For 11 crystals of the Cu3Au type we compute the elastic constant C44 and Young's modulus with PBEsol, using Quantum ESPRESSO 7.5, and collect the results in the table below.

```
crystal  C44 (GPa)  Young's modulus (GPa)
Cd3Cu        21.02                   52.9
CdAu3        33.78                   67.5
ZrHg3        50.22                   88.4
ZrCd3        58.58                   96.3
TaHg3        60.88                  128.7
Ti3Hg        68.11                  142.2
ZrZn3        80.40                  136.4
Ni3Pb        88.49                  192.6
NbZn3       102.54                  208.3
Co3Au       139.88                  278.0
Ni3Pt       142.68                  273.3
```

The table shows a general tendency for the Young's modulus to rise as the elastic constant C44 rises. Compare ZrZn3 with Ti3Hg. The elastic constant C44 of ZrZn3 is higher (80.40 GPa against 68.11 GPa), while its Young's modulus is lower (136.4 GPa against 142.2 GPa). The series ZrZn3 136.4 GPa, ZrCd3 96.3 GPa, ZrHg3 88.4 GPa changes only one element, moving down its group, and the Young's modulus drops at each step. The Young's modulus spans a range from 52.9 GPa for Cd3Cu to 278.0 GPa for Co3Au.